Ionisation energy and minimum direct gap of films with (11-20) faces from calculation

Using VASP with LAK, we calculated the ionisation energy and minimum direct gap of 9 films with (11-20) faces, and the results are collected in the table. Before the calculations, each structure was relaxed with r2SCAN.

| crystal | crystal structure | film | ionisation energy (eV) | minimum direct gap (eV) |
|---|---|---|---|---|
| RbAsF6(11-20) | R-3 | 11.4 Å | 9.985 | 6.61 |
| Zn2BeS3(11-20) | P3m1 | 7.3 Å | 6.600 | 3.80 |
| CdS(11-20) | wurtzite | 4.1 Å | 6.498 | 2.81 |
| GaBP2(11-20) | R3m | 7.1 Å | 5.696 | 1.44 |
| HgPbS2(11-20) | R3m | 6.1 Å | 5.562 | 1.94 |
| GaIn4As5(11-20) | R3m | 8.5 Å | 5.219 | 1.38 |
| Ge2SnTe2Se(11-20) | P3m1 | 8.4 Å | 4.869 | 1.09 |
| ScGaN2(11-20) | P3m1 | 6.7 Å | 4.628 | 2.34 |
| CaZn2P2(11-20) | P-3m1 | 8.0 Å | 4.489 | 1.84 |

Among all entries, RbAsF6(11-20) shows the highest ionisation energy (9.985 eV) and CaZn2P2(11-20) the lowest (4.489 eV). Across the table, ionisation energy mostly increases along with minimum direct gap, so a larger minimum direct gap tends to mean a higher ionisation energy. ScGaN2(11-20) and GaBP2(11-20) run against this tendency: ScGaN2(11-20) has the larger minimum direct gap of the two (2.34 eV against 1.44 eV), yet its ionisation energy is lower (4.628 eV against 5.696 eV).